### Overview of volume per atom, band gap, density and net spin moment per atom in crystals that contain bismuth

This table lists the volume per atom, band gap, density and net spin moment per atom of 6 crystals that contain bismuth, as calculated with r2SCAN in VASP 6.6.1.

| crystal | volume per atom (Å³) | band gap (eV) | density (g/cm³) | net moment per atom (μB) |
|---|---|---|---|---|
| TiFeBi2O6 (R-3) | 12.45 | 0.530 | 8.240 | 0.40 |
| Sr2FeBiO6 (P4/mmm) | 13.60 | 0.000 | 6.546 | 0.45 |
| Ca2RuBiO6 (Fm-3m) | 14.36 | 0.155 | 5.621 | 0.30 |
| ErNiBi (half-Heusler) | 22.04 | 0.000 | 10.925 | 0.99 |
| TmNiBi (half-Heusler) | 22.25 | 0.000 | 10.863 | 0.61 |
| KMnBi (P4/nmm) | 31.41 | 0.929 | 5.340 | 0.00 |

Net spin moment per atom and band gap tend to move in opposite directions here: a larger band gap mostly comes with a smaller net spin moment per atom. One exception is TiFeBi2O6: its band gap is larger than that of Ca2RuBiO6 (0.530 eV against 0.155 eV), yet its net spin moment per atom is larger (0.40 μB against 0.30 μB).